Crystals of space group I-42m, lattice parameter a, elastic constant C13 and formation energy

The numbers in this table are calculated, not measured: lattice parameter a, elastic constant C13 and formation energy for 7 crystals of space group I-42m, from HSE06 runs in the unnamed code.

| crystal | a (Å) | C13 (GPa) | formation energy (eV/atom) |
|---|---|---|---|
| NaZn2AlTe4 | 6.4604 | 32.2 | -0.677 |
| Ca2GaAgSe4 | 6.3175 | 36.6 | -1.227 |
| Zn2AlAgTe4 | 6.2546 | 38.0 | -0.554 |
| Zn2AlAuTe4 | 6.2056 | 41.1 | -0.513 |
| Mg2GaAgSe4 | 6.0194 | 43.8 | -0.996 |
| ZnAl2SiAs4 | 5.6609 | 55.4 | -0.453 |
| ZnGa2SiAs4 | 5.6580 | 52.3 | -0.375 |

On the whole, crystals with a higher elastic constant C13 have a smaller lattice parameter a, though not every pair follows this. ZnAl2SiAs4 and ZnGa2SiAs4 don't fit this. The elastic constant C13 of ZnAl2SiAs4 is higher (55.4 GPa vs. 52.3 GPa), but its lattice parameter a of 5.6609 Å is larger than the 5.6580 Å of ZnGa2SiAs4. Splitting the table: the 3 crystals that contain tellurium average 37.1 GPa in elastic constant C13, the rest 47.0 GPa. Of all crystals in the table, ZnAl2SiAs4 has the highest elastic constant C13 (55.4 GPa) and NaZn2AlTe4 the lowest elastic constant C13 (32.2 GPa).